# Calcium-doped crystals that contain oxygen and their calculated substitution energy, maximum gap near the Fermi level and change in volume per atom

Listed below are the substitution energy, maximum gap near the Fermi level and change in volume per atom of 10 calcium-doped crystals that contain oxygen, as calculated using PBEsol and the VASP 6.6.1 code.

| crystal | crystal structure | defect | substitution energy (eV) | max. gap near the Fermi level (eV) | change in volume (%) |
|---|---|---|---|---|---|
| Mg3B2O6 | Pnnm | Ca-doped, cell of 44 atoms | −0.152 | 5.067 | 2.055 |
| La2YAlO6 | R-3 | Ca-doped, cell of 40 atoms | 3.649 | 4.350 | 0.081 |
| Sr3AlO4F | I4/mcm | Ca-doped, cell of 36 atoms | 0.390 | 4.202 | 0.559 |
| Ba2ZrHfO6 | P4/mmm | Ca-doped, cell of 30 atoms | 0.748 | 3.442 | −0.888 |
| BaZrO3 | cubic perovskite | Ca-doped, cell of 40 atoms | 0.601 | 3.230 | −0.968 |
| LiNbO3 | R3c | Ca-doped, cell of 40 atoms | 7.871 | 2.718 | 3.245 |
| BaO2 | I4/mmm | Ca-doped, cell of 24 atoms | 0.272 | 2.565 | −1.587 |
| NaLaTi2O6 | I-42m | Ca-doped, cell of 40 atoms | −2.456 | 2.202 | 0.316 |
| ScIn3O6 | R3 | Ca-doped, cell of 40 atoms | 4.027 | 2.026 | 1.551 |
| InGaZnO4 | R3m | Ca-doped, cell of 28 atoms | −1.042 | 1.539 | 1.034 |

Within this set, the change in volume per atom does not vary in any consistent way with the substitution energy. Averaged over the 3 crystals that contain barium, the change in volume per atom is −1.148 %, and over the others 1.263 %. Of all entries, Ca-doped LiNbO3 shows the largest change in volume per atom, 3.245 %, and Ca-doped BaO2 the smallest, −1.587 %.

The defects considered are in the neutral charge state. Their energies are given for atoms exchanged with the pure elements.